For 14 single layers, band gap, electron affinity and ionisation energy were computed. The method was HSE03, and the program was VASP 6.6.1. The table shows the results. The crystal structures were relaxed beforehand with r2SCAN, a different method.

| crystal | band gap (eV) | electron affinity (eV) | ionisation energy (eV) |
|---|---|---|---|
| GeSeS | 0.59 | 5.58 | 6.18 |
| ZrSn2Se6 | 0.85 | 5.52 | 6.37 |
| ZrSn2Se5S | 0.92 | 5.51 | 6.43 |
| Hf2Se3S | 1.24 | 4.88 | 6.12 |
| ZrSeS | 1.38 | 5.01 | 6.39 |
| SnSeS | 1.54 | 5.07 | 6.62 |
| ZrSn2S6 | 1.65 | 5.52 | 7.17 |
| Sn3Se2S4 | 1.88 | 5.08 | 6.96 |
| PtSnSe2S2 | 1.91 | 4.62 | 6.53 |
| GaIn5Te6 | 1.94 | 3.78 | 5.72 |
| InTe | 1.95 | 3.78 | 5.73 |
| GaInTe2 | 2.01 | 3.67 | 5.68 |
| Ga2InTe3 | 2.01 | 3.62 | 5.64 |
| GaTe | 2.03 | 3.59 | 5.62 |

- A larger electron affinity mostly goes with a higher ionisation energy.
- GeSeS and SnSeS break the trend. The electron affinity is larger for GeSeS (5.58 eV) than for SnSeS (5.07 eV). The ionisation energy is lower for GeSeS (6.18 eV) than for SnSeS (6.62 eV).
- Split the table by whether the crystals contain tellurium. The 5 that do have a mean ionisation energy of 5.68 eV. The others have a mean of 6.53 eV.